The defect formation energy, outward shift of the neighbours and maximum shift of a host atom shown for these 13 zirconium vacancies in crystals that contain nitrogen come from MACE-MPA-0 calculations run in MACE 0.3.16.

| crystal | crystal structure | defect | defect formation energy (eV) | mean outward shift of neighbours (Å) | max. shift of a host atom (Å) |
|---|---|---|---|---|---|
| ZrWN2 | P-6 | Zr vacancy (6-fold site), cell of 35 atoms | 2.8 | -0.09 | 0.4 |
| ZrHf3N4 | Cmmm | Zr vacancy, cell of 31 atoms | 2.1 | 0.03 | 0.1 |
| ZrTi2N3 | P-3m1 | Zr vacancy, cell of 23 atoms | 2.9 | 0.03 | 0.1 |
| ZrHfNbN3 | Imm2 | Zr vacancy, cell of 29 atoms | 2.4 | 0.04 | 0.2 |
| Zr2TiN3 | P2/m | Zr vacancy (site 3 of 3), cell of 23 atoms | 3.6 | 0.05 | 0.1 |
| Zr2Hf3CN4 | Cm | Zr vacancy (next to 6 N), cell of 29 atoms | 2.7 | 0.08 | 0.1 |
| ZrHfN2 | P-6m2 | Zr vacancy, cell of 35 atoms | 3.4 | 0.08 | 0.1 |
| ScZr2CN2 | P3m1 | Zr vacancy (next to 3 C and 3 N), cell of 23 atoms | 6.1 | 0.10 | 0.1 |
| ZrN | NiAs type | Zr vacancy, cell of 35 atoms | 0.4 | 0.10 | 0.1 |
| Zr3CN2 | I4/mmm | Zr vacancy (next to 1 C and 5 N), cell of 29 atoms | 4.2 | 0.11 | 0.1 |
| Zr5CN4 | R-3m | Zr vacancy (site 3 of 3), cell of 29 atoms | 5.0 | 0.11 | 0.1 |
| Zr2CN | P-3m1 | Zr vacancy (next to 3 C and 3 N), cell of 35 atoms | 5.6 | 0.14 | 0.2 |
| Zr3Hf3N4O6 | Cm | Zr vacancy (site 3 of 3), cell of 31 atoms | 10.4 | 0.17 | 0.3 |

The Zr vacancy in Zr3Hf3N4O6 has the highest defect formation energy in the table (10.4 eV). The lowest belongs to the Zr vacancy in ZrN (0.4 eV). As a rule, the defect formation energy is higher where the outward shift of the neighbours is larger, with some exceptions. The Zr vacancy in ZrN has a larger outward shift of the neighbours than the Zr vacancy in ZrTi2N3 (0.10 Å against 0.03 Å). Its defect formation energy, at 0.4 eV, is nevertheless lower than the 2.9 eV of the Zr vacancy in ZrTi2N3. The defects carry no charge, and the energies assume exchange of atoms with the pure elements.